For 15 crystals that contain antimony, the net spin moments per atom were calculated with rSCAN, using VASP 6.6.1. The table collects the results. The structures used here come from an earlier relaxation with PBEsol. The mean atomic mass is not a calculated result. It follows directly from the formula.

```
crystal             net moment per atom (μB)  mean atomic mass (u)
HfCrSb2 (P-3m1)                        0.000                   119
MnCuSb (I-4m2)                         0.000                    80
FeSb (Cmcm)                            0.000                    89
BaMnSb2 (I4/mmm)                       0.000                   109
CaTiCd4Sb4 (P2/m)                      0.192                   102
CoSb2O6 (P4_2/mnm)                     0.334                    44
Fe2Sb2P3Cl3 (Pmm2)                     0.537                    55
Cr2AlSbSe6 (R3)                        0.598                    73
LiFeSbO4 (Pnma)                        0.600                    36
Fe3NiSb4 (P2/m)                        0.734                    89
InFe2Sb (P-6m2)                        1.216                    87
Mn2InSb (P-6m2)                        1.301                    87
CrSb (NiAs type)                       1.499                    87
EuAuSb (P6_3/mmc)                      2.333                   157
EuAgSb (P6_3/mmc)                      2.334                   127
```

In this table, the net spin moment per atom and the mean atomic mass show no clear relation.